## Calculated density of states near the Fermi level and volume per atom for crystals of two elements

VASP was used to calculate density of states near the Fermi level and volume per atom at the PBEsol level for 6 crystals of two elements, and the table reports the values obtained.

```
crystal             DOS within 0.2 eV of the Fermi level (states/eV per atom)  volume per atom (Å³)
IrRu3 (Cu3Au type)                                                        0.9                13.527
Ru3Ge (P6_3/mmc)                                                          1.5                13.585
Ga4Mo (Immm)                                                              0.2                16.873
RhPb (R-3m)                                                               0.5                19.119
In4Ag3 (I4/mmm)                                                           0.3                21.335
GeSn (R-3m)                                                               0.2                28.579
```

In general, where the volume per atom is larger, the density of states near the Fermi level is lower. Compare In4Ag3 (volume per atom 21.335 Å³, density of states near the Fermi level 0.3 states/eV per atom) with Ga4Mo (volume per atom 16.873 Å³, density of states near the Fermi level 0.2 states/eV per atom). Here the crystal with the larger volume per atom has the higher density of states near the Fermi level. A close match in volume per atom between IrRu3 and Ru3Ge (13.527 Å³, 13.585 Å³) is accompanied by a clear difference in density of states near the Fermi level (0.9 states/eV per atom, 1.5 states/eV per atom).